**Electron affinity, ionisation energy and minimum direct gap for a set of single layers**

The table below lists the electron affinity, ionisation energy and minimum direct gap of 14 single layers, calculated with PBE in PySCF 2.15.1. Note the two steps: the structures were relaxed with PBEsol, and the properties were calculated afterwards with a different method.

```
crystal	electron affinity (eV)	ionisation energy (eV)	minimum direct gap (eV)
GeSnO4	6.01	8.86	3.19
ZnTeO4	6.16	8.12	2.32
GeSnS4	5.71	6.75	1.24
TiSeS	5.77	6.26	0.84
Ti2SeS3	5.83	6.21	0.47
Na2SnH6O6	1.71	5.91	4.20
GeSnSe4	5.61	5.89	0.45
HfSeS	5.06	5.85	1.68
W3MoS8	3.75	5.65	1.90
Bi4Te3S3	5.07	5.57	0.83
CdBiSbTe4	4.33	4.94	0.84
PtTe2	3.95	4.76	1.12
W3MoTe8	3.52	4.72	1.21
ZnBiSbTe4	4.34	4.72	0.82
```

On the whole, the ionisation energy rises with the electron affinity: where the electron affinity is larger, the ionisation energy is mostly higher too. ZnBiSbTe4 and Na2SnH6O6 go against this tendency. The electron affinity is 4.34 eV for ZnBiSbTe4 and 1.71 eV for Na2SnH6O6, so it is larger for ZnBiSbTe4, but the ionisation energy of ZnBiSbTe4 is lower: 4.72 eV compared with 5.91 eV.

Among the crystals in the table, 3 contain germanium. Their mean electron affinity is 5.78 eV, compared with 4.50 eV for all others. The largest electron affinity in the table belongs to ZnTeO4 and the smallest electron affinity to Na2SnH6O6.